For 17 crystals that contain nickel, the Poisson's ratio, transverse speed of sound and mean nearest-neighbour distance were calculated with MEAM, using LAMMPS. The results are gathered in the table below. We should keep in mind that the mean atomic mass is taken from the formula. It is not a calculated result.

| crystal | structure | Poisson's ratio | mean atomic mass (u) | transverse speed of sound (km/s) | mean nearest-neighbour distance (Å) |
|---|---|---|---|---|---|
| Ni4Pt3 | C2/m | 0.3585 | 117 | 2.13 | 2.55 |
| NiPd | C2/m | 0.3519 | 83 | 2.43 | 2.59 |
| NiPd | P4mm | 0.3431 | 83 | 2.50 | 2.59 |
| Ni2Pd | Immm | 0.3347 | 75 | 2.64 | 2.57 |
| Ni8W | I4/mmm | 0.3145 | 73 | 3.04 | 2.50 |
| CoNi | P4/mmm | 0.2977 | 59 | 3.30 | 2.50 |
| CoNi6 | C2/m | 0.2948 | 59 | 3.23 | 2.49 |
| FeCo2Ni2 | C2/m | 0.3258 | 58 | 3.05 | 2.49 |
| FeNi4 | C2/m | 0.3083 | 58 | 3.05 | 2.49 |
| FeCo2Ni | P4/mmm | 0.3164 | 58 | 3.23 | 2.50 |
| FeCo2Ni | Pmm2 | 0.3261 | 58 | 3.07 | 2.47 |
| Fe3Co2Ni7 | P2/m | 0.2955 | 58 | 3.28 | 2.51 |
| MnFeCoNi2 | Pm | 0.3319 | 57 | 2.86 | 2.50 |
| Fe3Co2Ni | P2/m | 0.3539 | 57 | 2.83 | 2.46 |
| MnFe2Ni3 | P2/m | 0.3952 | 57 | 2.17 | 2.49 |
| Fe2Ni | I4/mmm | 0.3431 | 57 | 2.74 | 2.52 |
| Ti3Ni5 | Amm2 | 0.3152 | 55 | 2.88 | 2.49 |

Of all the crystals listed, MnFe2Ni3 has the highest Poisson's ratio, at 0.3952. The lowest Poisson's ratio belongs to CoNi6, at 0.2948. There is a tendency in the table for the Poisson's ratio to be lower where the transverse speed of sound is higher. An exception is FeCo2Ni (P4/mmm). Its transverse speed of sound (3.23 km/s) is higher than that of FeNi4 (3.05 km/s), while its Poisson's ratio (0.3164) is higher than that of FeNi4 (0.3083). Likewise, FeCo2Ni (Pmm2) has a higher transverse speed of sound than Ni8W (3.07 km/s and 3.04 km/s), and still its Poisson's ratio is higher, at 0.3261 for FeCo2Ni (Pmm2) and 0.3145 for Ni8W.